### Calculated bulk modulus and Young's modulus for crystals of three elements

This table covers 10 crystals of three elements and gives bulk modulus and Young's modulus for each. The values come from PET-OMat-S calculations run in UPET.

| crystal | structure | bulk modulus (GPa) | Young's modulus (GPa) |
|---|---|---|---|
| Co3RhRu2 | P3m1 | 202.7 | 305.22 |
| Ga4SbAs3 | Amm2 | 53.6 | 84.78 |
| AgPdSn8 | C222 | 45.0 | 32.52 |
| Ga2HgS4 | I-4 | 36.5 | 54.43 |
| GaB3P4 | Amm2 | 124.6 | 225.05 |
| MnCoNi2 | Pmm2 | 153.3 | 211.55 |
| Co4NiRh | Cm | 160.0 | 228.55 |
| Li4Mg3Bi | Im-3m | 28.4 | 43.20 |
| CoIr3C | P4/mmm | 276.7 | 199.89 |
| Al3Cu2Ru5 | P2/m | 199.2 | 216.72 |

Co3RhRu2 has the highest Young's modulus in the table, 305.22 GPa. AgPdSn8 has the lowest Young's modulus, 32.52 GPa. Where the Young's modulus is higher, the bulk modulus is mostly higher too. One exception is GaB3P4. Its Young's modulus is higher than that of CoIr3C, 225.05 GPa against 199.89 GPa. Yet its bulk modulus is lower, 124.6 GPa against 276.7 GPa.